**Calculated electron affinity, band gap and ionisation energy of single layers**

The data set covers 8 single layers. For each of them the table gives the electron affinity, band gap and ionisation energy, calculated with PBE in Quantum ESPRESSO 7.5.

```
crystal	electron affinity (eV)	band gap (eV)	ionisation energy (eV)
ZnO	3.581	0.7	4.31
Ga2NCl	3.583	2.2	5.75
Hg2WO4	3.713	2.6	6.32
MgZnCd2Cl8	3.827	4.1	7.92
SnSb2Te4	4.325	0.6	4.94
Bi2Sb2Te2SeS3	4.933	0.4	5.36
SnSe2	5.283	0.8	6.05
Zr2SeS3	5.347	0.8	6.17
```

As a rule, the ionisation energy is higher where the band gap is larger, though not in every case. Compare ZnO with Bi2Sb2Te2SeS3. With 0.7 eV against 0.4 eV, ZnO has a larger band gap, yet its ionisation energy of 4.31 eV is lower than the 5.36 eV of Bi2Sb2Te2SeS3. The 3 crystals that contain selenium have a mean band gap of 0.7 eV, the others one of 2.0 eV. Of all the crystals here, MgZnCd2Cl8 has the largest band gap (4.1 eV) and Bi2Sb2Te2SeS3 the smallest band gap (0.4 eV).